This table brings together the minimum direct gap and ionisation energy of 8 films with (0001) faces. The numbers come from calculations with r2SCAN in GPAW.

| crystal | crystal structure | film | minimum direct gap (eV) | ionisation energy (eV) |
|---|---|---|---|---|
| BeF2(0001) | P3_121 | 5.2 Å | 8.3 | 10.1 |
| GeO2(0001) | P3_221 | 9.5 Å | 4.4 | 8.6 |
| SnO2(0001) | P3_221 | 10.4 Å | 2.3 | 7.6 |
| ScInO3(0001) | R-3 | 9.6 Å | 3.5 | 6.5 |
| Ge3N4(0001) | P6_3/m | 4.6 Å | 0.7 | 6.3 |
| Sn(0001) | P6_3/mmc | 11.4 Å, H-capped | 0.2 | 4.6 |
| Ge(0001) | P6_3/mmc | 9.9 Å, H-capped | 0.5 | 4.4 |
| SiSn(0001) | P-6m2 | 20.9 Å, H-capped | 0.5 | 4.4 |

Crystals with a higher ionisation energy mostly have a larger minimum direct gap as well, though the trend is not strict. Compare Sn(0001) with Ge(0001): the ionisation energy is higher for Sn(0001) (4.6 eV against 4.4 eV), while the minimum direct gap is smaller (0.2 eV against 0.5 eV).